This table lists the net spin moments per atom of 8 crystals that contain iron, as calculated with r2SCAN in the unnamed plane-wave code. PBE was used beforehand to relax the crystal structures. The mean atomic mass is not a calculated result but follows from the formula.

| crystal | mean atomic mass (u) | net moment per atom (μB) |
|---|---|---|
| Na3LiFe4Se8 (P1) | 58.19 | 0.0 |
| LaFe2RuO6 (R3) | 44.77 | 0.1 |
| Fe2WB3 (Amm2) | 54.66 | 0.7 |
| GeFe2O4 (spinel) | 35.47 | 1.1 |
| Fe4Ni3PdPt4 (P1) | 107.18 | 1.4 |
| Fe3Si (Fm-3m) | 48.91 | 1.6 |
| Fe3Ni4 (C2/m) | 57.47 | 1.6 |
| Fe4Ni (C2/m) | 56.41 | 2.3 |

- With 2.3 μB, Fe4Ni has the largest net spin moment per atom listed, while Na3LiFe4Se8 has the smallest at 0.0 μB.
- Mean atomic mass shows no clear dependence on net spin moment per atom here.
- Net spin moment per atom averages 1.8 μB among the 3 crystals that contain nickel and 0.7 μB among the others.